**Calculated bulk modulus, band gap and effective hole mass for crystals that contain bromine**

We consider 8 crystals that contain bromine. Their bulk modulus, band gap and effective hole mass were calculated with the unnamed plane-wave code at the r2SCAN level and are listed below.

\begin{tabular}{lrrr}
\hline
crystal & bulk modulus (GPa) & band gap (eV) & hole mass (mₑ) \\
\hline
Na4LiBr5 (I4/mmm) & 23 & 5.013 & 1.3 \\
Ag3IBr2 (P-3m1) & 43 & 1.222 & 0.5 \\
K4IBr2Cl (I4/mmm) & 18 & 4.594 & 0.9 \\
RbSr2AsBr2 (P-6m2) & 25 & 0.860 & 0.9 \\
CsPbBr3 (cubic perovskite) & 21 & 2.033 & 0.2 \\
Cu4Br3Cl (P-43m) & 51 & 0.923 & 0.7 \\
K4BrCl3 (R-3m) & 18 & 5.231 & 2.3 \\
Ag4Br3Cl (P-43m) & 33 & 1.557 & 0.7 \\
\hline
\end{tabular}

A tendency can be seen in the table: a higher bulk modulus mostly comes with a smaller band gap. Compare Ag3IBr2 with RbSr2AsBr2. The bulk modulus is higher for Ag3IBr2 (43 GPa, against 25 GPa), while the band gap of Ag3IBr2 is larger (1.222 eV, against 0.860 eV).